**Computed volume per atom and shear modulus for crystals of two elements**

Here we collect volume per atom and shear modulus of 9 crystals of two elements, each value calculated with PET-OMAD-S+D3(BJ) using UPET.

| crystal | structure | volume per atom (Å³) | shear modulus (GPa) |
|---|---|---|---|
| AlN | P6_3/mmc | 9.6 | 122.09 |
| HfO2 | P4_2/nmc | 10.7 | 87.18 |
| FeAs2 | Pnnm | 14.3 | 87.10 |
| InP | wurtzite | 24.7 | 30.22 |
| AlSb | wurtzite | 28.2 | 27.51 |
| Sn3N4 | I-43d | 14.3 | 25.29 |
| MgCl2 | CdI2 type | 20.9 | 18.72 |
| BeCl2 | CdI2 type | 16.6 | 16.03 |
| BaCl2 | fluorite | 30.7 | 7.98 |

The volume per atom and the shear modulus tend to move in opposite directions: a larger volume per atom usually comes with a lower shear modulus. Compare AlSb with BeCl2: the volume per atom of AlSb is larger (28.2 Å³ against 16.6 Å³), and still its shear modulus is higher, at 27.51 GPa against 16.03 GPa. The 3 crystals that contain chlorine have a mean shear modulus of 14.24 GPa. The others average 63.23 GPa. For the shear modulus, AlN leads the table with 122.09 GPa, and BaCl2 comes last with 7.98 GPa.